In the table below are the maximum atomic spin moment, outward shift of the neighbours and defect formation energy of 11 point defects in crystals that contain iron. These values were not taken from elsewhere but calculated by us with PBEsol in Quantum ESPRESSO.

```
crystal	crystal structure	defect	max. spin moment of an atom (μB)	mean outward shift of neighbours (Å)	defect formation energy (eV)
FeOF	Pmn2_1	F vacancy, cell of 23 atoms	3.288	0.137	3.85
MnFeNi6	Fm-3m	Fe-on-Mn antisite, cell of 32 atoms	3.110	-0.014	0.01
FeNi6Pt	P4/mmm	Fe vacancy, cell of 31 atoms	2.817	-0.022	2.06
MnFeCo3Ni3	R-3m	Co-on-Fe antisite, cell of 32 atoms	2.795	-0.013	0.16
AlFeCo2	Heusler	Fe vacancy, cell of 31 atoms	2.729	0.029	2.66
Fe3Pt	Cu3Au type	Pt vacancy, cell of 31 atoms	2.718	-0.058	2.81
Li2Fe2AsP	Cmm2	Fe-on-Li antisite (next to 1 As, 4 Fe and 4 P), +1% biaxial strain in the (110) plane, cell of 24 atoms	2.675	-0.018	1.43
Mn3Fe5	Im-3m	Fe vacancy (next to 2 Fe and 6 Mn), cell of 31 atoms	2.189	-0.069	2.30
Al2FeB6	C2/m	B-on-Al antisite, cell of 27 atoms	1.798	-0.015	2.07
FeAgO2	R-3m	Ag vacancy, cell of 27 atoms	1.067	0.011	-0.02
CrAlFe2	Heusler	Cr vacancy, cell of 31 atoms	0.007	0.065	1.91
```

Among these crystals, the F vacancy in FeOF has the highest defect formation energy, at 3.85 eV, while the Ag vacancy in FeAgO2 has the lowest, at -0.02 eV. We see no clear relation between the defect formation energy and the maximum atomic spin moment in this table. On average, the defect formation energy is 0.74 eV among the 3 crystals that contain nickel, compared with 2.13 eV among the rest of the table.